Change in volume per atom and distance to the site's neighbours of point defects in crystals that contain phosphorus

Below, 14 point defects in crystals that contain phosphorus are listed together with their change in volume per atom and distance to the site's neighbours. All values were obtained from calculations with SevenNet-l3i5+D3(BJ) in SevenNet.

| crystal | crystal structure | defect | change in volume (%) | mean distance to neighbours (Å) |
|---|---|---|---|---|
| Zn3P2 | P4_2/nmc | Sb-doped, cell of 40 atoms | 2.7 | 2.6561 |
| AlGa2SbP2 | Imm2 | Ge-doped, −2.25% biaxial strain in the (001) plane, cell of 30 atoms | 0.1 | 2.5000 |
| Ga4In3As2P5 | Cm | Si-doped, cell of 28 atoms | -0.3 | 2.4566 |
| Ga3InP4 | P-43m | 25% Si | 2.4 | 2.4552 |
| Al2In5P7 | R3m | Ga-doped, cell of 42 atoms | 0.0 | 2.4391 |
| Al4AsP3 | Amm2 | S-doped, cell of 48 atoms | 0.1 | 2.4207 |
| Al2AsP | R3m | Ge-doped, −1% biaxial strain in the (0001) plane, cell of 28 atoms | 0.1 | 2.4164 |
| CdP2 | I4_122 | Cu-doped, cell of 24 atoms | -3.6 | 2.3497 |
| Al5As3P2 | R3m | Si-doped, cell of 30 atoms | -0.4 | 2.3484 |
| Sr3P2O8 | R-3m | 12.5% F | 2.8 | 2.3387 |
| In2AsP | R3m | Si-doped, cell of 28 atoms | -2.0 | 2.3269 |
| GaP | zinc blende | 6.25% Si | -0.5 | 2.2525 |
| Mg2PN3 | Cmc2_1 | Sn-doped, cell of 72 atoms | 2.5 | 2.0044 |
| B3PN2 | R32 | O-doped, cell of 36 atoms | 0.2 | 1.4816 |

In the present data, the distance to the site's neighbours and the change in volume per atom are not related in any evident way.